**Table of band gaps for crystals of space group Pmm2 that contain sulfur**

Listed here are 11 crystals of space group Pmm2 that contain sulfur with their band gaps. These are calculated values, obtained with PBE in VASP, not measurements. The crystal structures were relaxed beforehand with PBEsol, a different method from the one used for the values here. The mean atomic mass is not a result of the calculations. It follows directly from the chemical formula.

| crystal | mean atomic mass (u) | band gap (eV) |
|---|---|---|
| Hg4Te3S | 152.2 | 0.0 |
| Zn2Hg2Te3S | 118.3 | 0.0 |
| BaSnTeS | 103.9 | 0.0 |
| BaNiTeS | 88.9 | 0.0 |
| BaCrTeS | 87.2 | 0.0 |
| Zn4Te3S | 84.5 | 1.0 |
| LaNbPb2S6 | 83.9 | 0.3 |
| LaNbPb2S3O3 | 79.0 | 1.6 |
| Zn4TeSe2S | 72.4 | 1.2 |
| MgZr2PbS6 | 60.6 | 1.4 |
| Mg3Cd3SeS5 | 54.1 | 0.7 |

Broadly, the mean atomic mass moves against the band gap: a larger band gap mostly goes with a lower mean atomic mass. LaNbPb2S3O3 and Mg3Cd3SeS5 show an exception. The band gap is larger for LaNbPb2S3O3 (1.6 eV, against 0.7 eV for Mg3Cd3SeS5), yet the mean atomic mass of LaNbPb2S3O3 is higher: 79.0 u against 54.1 u. Of the crystals listed, 3 contain barium. Their mean band gap is 0.0 eV, while that of the others is 0.8 eV.